**Films that contain oxygen: mean nearest-neighbour distance and surface energy**

For 9 films that contain oxygen we calculated the mean nearest-neighbour distance and surface energy with SevenNet-0+D3(BJ), using SevenNet 0.13.0, and the results are collected in the following table.

| crystal | crystal structure | film | mean nearest-neighbour distance (Å) | surface energy (J/m²) |
|---|---|---|---|---|
| LiNbO3(10-11) | R-3 | 8.7 Å | 1.89 | 0.97 |
| Cs2O(11-20) | R-3m | 14.4 Å | 2.72 | 0.31 |
| ZrSO(001) | P2_13 | 5.7 Å | 2.12 | 1.57 |
| Bi2SeO2(101) | I4/mmm | 11.2 Å | 2.39 | 0.71 |
| MgSnO3(11-20) | R-3 | 7.9 Å | 2.02 | 1.72 |
| La2SeO2(11-20) | P-3m1 | 4.0 Å | 2.39 | 0.92 |
| In2O3(0001) | R-3c | 4.9 Å | 2.04 | 1.31 |
| MgSiO3(001) | Pnma | 4.8 Å | 1.78 | 1.62 |
| LiBiO3(11-20) | R-3c | 10.9 Å | 1.96 | 1.22 |

MgSnO3(11-20) has the highest surface energy here, 1.72 J/m², while Cs2O(11-20) has the lowest surface energy, 0.31 J/m². The mean nearest-neighbour distance and the surface energy mostly move in opposite directions here. Not every pair fits. ZrSO(001) has a mean nearest-neighbour distance of 2.12 Å and LiNbO3(10-11) one of 1.89 Å, so the mean nearest-neighbour distance of ZrSO(001) is larger, but the surface energy of ZrSO(001) is higher: 1.57 J/m², compared with 0.97 J/m² for LiNbO3(10-11).